For 9 crystals of the CsCl type that contain copper, the bulk modulus, Poisson's ratio, Young's modulus and mean nearest-neighbour distance given below were calculated at the PET-OMAD-S level using UPET.

| crystal | bulk modulus (GPa) | Poisson's ratio | Young's modulus (GPa) | mean nearest-neighbour distance (Å) |
|---|---|---|---|---|
| TiCu | 130.7 | 0.43 | 57 | 2.629 |
| BeCu | 137.4 | 0.29 | 175 | 2.308 |
| LaCu | 62.8 | 0.40 | 39 | 3.098 |
| ZnCu | 122.6 | 0.38 | 86 | 2.519 |
| CuPd | 167.9 | 0.37 | 130 | 2.565 |
| CuIr | 246.6 | 0.39 | 162 | 2.543 |
| YCu | 72.4 | 0.30 | 87 | 2.965 |
| HfCu | 126.3 | 0.38 | 88 | 2.769 |
| ScCu | 90.3 | 0.30 | 106 | 2.779 |

As a rule, though not without exception, the crystals with a larger mean nearest-neighbour distance show a lower bulk modulus. The tendency does not hold for TiCu compared with ZnCu. Although the mean nearest-neighbour distance of TiCu is larger, 2.629 Å as opposed to 2.519 Å, its bulk modulus of 130.7 GPa is higher than the 122.6 GPa of ZnCu.